Crystals of three elements: minimum direct gap, density and volume per atom

Below are the minimum direct gap, density and volume per atom of 13 crystals of three elements. The values are results of PBE+U calculations carried out with GPAW. The mean atomic mass depends only on the formula and is therefore not a calculated result.

| crystal | mean atomic mass (u) | minimum direct gap (eV) | density (g/cm³) | volume per atom (Å³) |
|---|---|---|---|---|
| AlCuO2 (R-3m) | 30.6 | 3.296 | 4.9 | 10.4 |
| TaNbO5 (Pm) | 50.6 | 2.479 | 6.0 | 14.1 |
| AlAgO2 (R-3m) | 41.7 | 2.929 | 6.1 | 11.4 |
| GaCuO2 (P6_3/mmc) | 41.3 | 2.061 | 5.9 | 11.6 |
| PbClF (half-Heusler) | 87.2 | 4.116 | 6.0 | 24.0 |
| WMoO6 (P4mm) | 47.0 | 0.156 | 5.4 | 14.4 |
| ZnCdF4 (Cmmm) | 42.3 | 2.990 | 5.0 | 14.0 |
| MoTeO6 (P4mm) | 39.9 | 1.331 | 4.8 | 13.9 |
| TaSbO5 (Pm) | 54.7 | 1.854 | 6.5 | 14.1 |
| SrTiO3 (cubic perovskite) | 36.7 | 2.208 | 5.0 | 12.3 |
| GaCuS2 (P6_3/mmc) | 49.3 | 1.024 | 4.1 | 20.1 |
| SrHfO3 (cubic perovskite) | 62.8 | 4.040 | 7.3 | 14.4 |
| MgCdF4 (Cmmm) | 35.5 | 4.341 | 4.3 | 13.6 |

Of all crystals in the table, MgCdF4 has the largest minimum direct gap, at 4.341 eV. WMoO6 has the smallest, at 0.156 eV. No clear relation between the minimum direct gap and the density can be seen in this table. The minimum direct gap of PbClF is 4.116 eV and that of SrHfO3 is 4.040 eV, almost equal. Their densities differ clearly, 6.0 g/cm³ against 7.3 g/cm³. Separating the 3 crystals that contain fluorine from the others gives mean minimum direct gaps of 3.816 eV and 2.138 eV, respectively.